Using CP2K at the PBE level, we calculated the work function and surface energy of 9 films that contain copper. The results are tabulated below.

```
crystal         crystal structure    film  work function (eV)  surface energy (J/m²)
NiCuRu(110)                  I4mm   9.1 Å                 4.7                  2.201
CuRh(11-20)               WC type   4.0 Å                 4.5                  1.889
CuPt(110)                  P4/mmm   5.9 Å                 5.3                  1.798
NiCu2(110)                   C2/m   4.9 Å                 4.5                  1.792
Al2Cu2Pt(001)                C2/m   4.5 Å                 4.2                  1.510
Al3NiCu(11-20)               P3m1   6.2 Å                 4.5                  1.369
Al7Cu(010)                   Cmmm  11.5 Å                 4.3                  0.993
Cu2GeSe3(010)                Imm2  17.8 Å                 4.8                  0.242
CuSe2(010)                   Pnnm   9.3 Å                 5.3                  0.127
```

The mean work function is 4.3 eV among the 3 crystals that contain aluminium and 4.8 eV among the rest. No clear trend links the surface energy to the work function across this set.